The table below lists the effective hole mass, band gap and effective electron mass of 7 crystals that contain tin. All values were calculated with rev-vdW-DF2 in Quantum ESPRESSO 7.5. A word of caution: calculations like these cannot show whether all of these crystals can be made, and a few of them exist only on paper.

| crystal | structure | hole mass (mₑ) | band gap (eV) | electron mass (mₑ) |
|---|---|---|---|---|
| GeSnTeSe | P2_1/m | 0.3 | 0.42 | 0.2 |
| Ge7SnSe6S2 | Pm | 0.5 | 0.60 | 0.2 |
| SnS2 | CdI2 type | 0.8 | 1.13 | 0.4 |
| CaSnI2F2 | P4mm | 1.0 | 2.06 | 0.4 |
| Cd3SnBr8 | P-6m2 | 1.5 | 1.40 | 0.4 |
| SnPbCl2O2 | Pc | 2.0 | 2.25 | 0.9 |
| Ca3SnI8 | P3m1 | 2.4 | 2.08 | 0.4 |

The band gap ranges from 0.42 eV for GeSnTeSe to 2.25 eV for SnPbCl2O2. The effective hole mass and the band gap tend to go together in this table: a larger effective hole mass usually comes with a larger band gap. Compare Cd3SnBr8 with CaSnI2F2. Although Cd3SnBr8 has the larger effective hole mass (1.5 mₑ versus 1.0 mₑ), its band gap of 1.40 eV is smaller than the 2.06 eV of CaSnI2F2.